### Calculated transverse speed of sound and shear modulus of crystals of space group Cm

For 13 crystals of space group Cm, the transverse speed of sound and shear modulus come from calculations with MACE-MPA-0 in MACE 0.3.16. The table collects them.

```
crystal	transverse speed of sound (km/s)	shear modulus (GPa)
FeCoNi2B4	4.1	119.4
Zr2Hf4C3N3	4.0	178.1
Li3AlGaInO6	3.9	70.1
Si5GeSnC3	3.3	44.1
Al2Ga4P3N3	3.2	42.8
YSc3Ga2N6	3.1	43.7
ZrW3Si4Ge	2.9	86.8
Zn3Be3TeSe5	2.5	31.1
Zn4B3SbO10	2.5	26.9
Al2GaInSbAs3	2.4	26.9
Zn3CdO4	2.3	31.2
GeSnS2	1.8	14.3
GaInBiAs	1.6	15.5
```

FeCoNi2B4 has the highest transverse speed of sound in the table, 4.1 km/s. GaInBiAs has the lowest, 1.6 km/s. The transverse speed of sound and the shear modulus tend to rise together. A higher transverse speed of sound usually comes with a higher shear modulus.

Zn4B3SbO10 and Zn3CdO4 break the tendency. With 2.5 km/s, Zn4B3SbO10 has a higher transverse speed of sound than Zn3CdO4, which has 2.3 km/s. Yet the shear modulus of Zn4B3SbO10, 26.9 GPa, is lower than that of Zn3CdO4, 31.2 GPa. Si5GeSnC3 and ZrW3Si4Ge also break the trend. Si5GeSnC3 has the higher transverse speed of sound (3.3 km/s against 2.9 km/s), but its shear modulus is lower (44.1 GPa against 86.8 GPa). Of the crystals in the table, 3 contain nitrogen. They average 3.4 km/s in transverse speed of sound. The remaining crystals average 2.7 km/s.